Calculations with PET-MAD-S 1.6, run in UPET, provide the surface energy and mean nearest-neighbour distance of the 12 films that contain arsenic listed below.

| crystal | crystal structure | film | surface energy (J/m²) | mean nearest-neighbour distance (Å) |
|---|---|---|---|---|
| InBAsP(11-20) | P3m1 | 3.7 Å | 0.33 | 2.066 |
| Al5As2P3(100) | Imm2 | 3.9 Å | 0.73 | 2.316 |
| Ru2AsP(100) | Pmn2_1 | 6.4 Å | 1.55 | 2.318 |
| AlAs(11-20) | wurtzite | 6.1 Å | 0.80 | 2.424 |
| Al2Ga3SbAs4(11-20) | R3m | 8.2 Å | 0.66 | 2.461 |
| Ga3SbAs2(11-20) | P3m1 | 6.3 Å | 0.63 | 2.474 |
| Cu2As(001) | P4/nmm | 5.9 Å | 0.70 | 2.534 |
| NbSiAs(100) | P4/nmm | 10.4 Å | 2.00 | 2.583 |
| InAs(10-10) | wurtzite | 7.4 Å | 0.49 | 2.595 |
| BaCdAsF(100) | P4/nmm | 6.6 Å | 0.71 | 2.602 |
| NbAs2(100) | C2/m | 16.3 Å | 1.50 | 2.616 |
| BaAg2As2(100) | I4/mmm | 4.5 Å | 0.76 | 2.732 |

The mean nearest-neighbour distance and the surface energy show no evident connection across these crystals.